## Crystals of space group P4/mmm, computed band gaps

For 14 crystals of space group P4/mmm, band gaps were calculated with PBE0, using VASP 6.6.1. The results are tabulated below. Structures were relaxed beforehand with PBEsol. The mean atomic mass column comes from the chemical formula, not from the calculations.

| crystal | mean atomic mass (u) | band gap (eV) |
|---|---|---|
| Sr2CaBiN | 87.66 | 1.2 |
| ZrPbSeO2 | 81.88 | 2.2 |
| CsKPb2I6 | 134.78 | 2.6 |
| CsRbPb2I6 | 139.42 | 2.6 |
| CsNaPb2I6 | 133.17 | 2.6 |
| Cs2KTeH | 86.71 | 3.1 |
| TiSnPb2O6 | 67.70 | 3.7 |
| Ba3ZrTi2O9 | 49.53 | 3.9 |
| Sr3ZrTi2O9 | 39.59 | 4.0 |
| KLaTi2O6 | 36.97 | 4.1 |
| Sr3Ti2SnO9 | 41.42 | 4.1 |
| CaHfSO2 | 56.53 | 4.4 |
| Lu2ScAlO6 | 51.79 | 4.8 |
| La2ScAlO6 | 44.58 | 5.1 |

As a rule, the mean atomic mass is lower in crystals whose band gap is larger. Lu2ScAlO6 and Sr3ZrTi2O9 go against this tendency. Lu2ScAlO6 has the larger band gap (4.8 eV against 4.0 eV), yet its mean atomic mass is higher: 51.79 u against 39.59 u. Likewise, CsRbPb2I6 does not follow the tendency when set against Sr2CaBiN. Its band gap is larger (2.6 eV compared with 1.2 eV), and still its mean atomic mass is higher (139.42 u compared with 87.66 u). The largest band gap in the table belongs to La2ScAlO6 (5.1 eV), the smallest to Sr2CaBiN (1.2 eV). Mean band gap: 4.0 eV for the 9 crystals that contain oxygen, 2.4 eV for the rest.